## Table of shortest interatomic distance, c/a ratio, band gap and density for crystals of four elements

Calculations with r2SCAN in the unnamed code gave the shortest interatomic distance, c/a ratio, band gap and density of 6 crystals of four elements. These values are collected in the table.

| crystal | structure | shortest distance (Å) | c/a | band gap (eV) | density (g/cm³) |
|---|---|---|---|---|---|
| RbScS2O8 | P-3m1 | 1.446 | 1.517 | 4.8 | 2.8 |
| KScMo2O8 | P-3m1 | 1.721 | 1.237 | 4.1 | 3.2 |
| InGaZnO4 | R3m | 1.912 | 7.781 | 1.8 | 6.4 |
| CaAlSiH | P3m1 | 1.733 | 1.147 | 0.6 | 2.3 |
| Cu2ZnSnS4 | I-4 | 2.299 | 1.999 | 0.5 | 4.6 |
| Cu2ZnSnSe4 | I-4 | 2.411 | 1.997 | 0.1 | 5.6 |

In most pairs of crystals, the one with the higher density also has the larger c/a ratio. Check KScMo2O8 and RbScS2O8 for yourself. KScMo2O8 has the higher density (3.2 g/cm³, against 2.8 g/cm³ for RbScS2O8), yet its c/a ratio (1.237) is smaller than that of RbScS2O8 (1.517). In density, InGaZnO4 leads the table with 6.4 g/cm³. CaAlSiH comes last with 2.3 g/cm³.